This table collects calculated maximum gap near the Fermi level, distance to the site's neighbours and change in volume per atom for 10 point defects in crystals that contain gallium, obtained with PBEsol in the unnamed plane-wave code.

| crystal | crystal structure | defect | max. gap near the Fermi level (eV) | mean distance to neighbours (Å) | change in volume (%) |
|---|---|---|---|---|---|
| GaCuSe2 | I-42d | W-doped, cell of 40 atoms | 0.2 | 2.40 | 2.015 |
| Ga2AsP | P-4m2 | 12.5% Hg | 0.3 | 2.51 | 2.357 |
| GaInN2 | Cm | Si-doped, cell of 36 atoms | 0.4 | 1.81 | -0.476 |
| Ga2O3 | C2/m | Ni-doped, cell of 30 atoms | 0.7 | 1.85 | -0.079 |
| Ti2GaPt2Sb | I-42d | Sc-doped, cell of 24 atoms | 0.7 | 2.90 | 1.176 |
| GaN | wurtzite | Co-doped, cell of 36 atoms | 0.9 | 1.94 | -0.132 |
| Al2Ga4AsP5 | Pmm2 | 12.5% Cd | 1.2 | 2.51 | 1.562 |
| LuGaO3 | P6_3cm | Sn-doped, cell of 30 atoms | 2.1 | 2.25 | 0.469 |
| ScGaO3 | R3c | 25% Sn | 2.4 | 2.21 | 2.323 |
| Sc2AlGaO6 | Cm | 25% Mg | 2.9 | 1.97 | -0.951 |

As a tendency, the change in volume per atom increases with the distance to the site's neighbours. Sc-doped Ti2GaPt2Sb and ScGaO3 with 25% Sn are one exception to this tendency: Sc-doped Ti2GaPt2Sb has the larger distance to the site's neighbours (2.90 Å against 2.21 Å), yet its change in volume per atom is smaller (1.176 % against 2.323 %). A similar exception appears for Sc2AlGaO6 with 25% Mg relative to Ni-doped Ga2O3. Its distance to the site's neighbours is larger (1.97 Å against 1.85 Å), while its change in volume per atom is smaller (-0.951 % against -0.079 %). The values of distance to the site's neighbours span from 2.90 Å for Sc-doped Ti2GaPt2Sb down to 1.81 Å for Si-doped GaInN2.